## Results for films that contain germanium: band gap and ionisation energy

This step of the workflow collects the band gap and ionisation energy of 6 films that contain germanium, each calculated with PBEsol using SIESTA. Before these calculations, the structures had been relaxed with a different method, LDA.

\begin{tabular}{lrrrr}
\hline
crystal & crystal structure & film & band gap (eV) & ionisation energy (eV) \\
\hline
Si2Ge2SnC(100) & Imm2 & 3.8 Å & 0.83 & 4.89 \\
Sc2GeTe3Se(010) & Imm2 & 8.6 Å & 0.19 & 4.27 \\
Si2GeN4(010) & P2\_1/m & 4.4 Å & 0.65 & 5.83 \\
BaZrGe2(100) & Pmn2\_1 & 3.9 Å & 0.15 & 2.26 \\
SiGe2C(11-20) & R3m & 3.5 Å & 0.72 & 4.77 \\
Ge5Te4S(010) & Cm & 4.1 Å & 0.53 & 4.47 \\
\hline
\end{tabular}

As a general tendency, the ionisation energy and the band gap rise together: crystals whose ionisation energy is higher usually have a larger band gap. This does not hold for Si2GeN4(010) and Si2Ge2SnC(100). Although Si2GeN4(010) has the higher ionisation energy of the two (5.83 eV against 4.89 eV), its band gap is smaller, at 0.65 eV against 0.83 eV.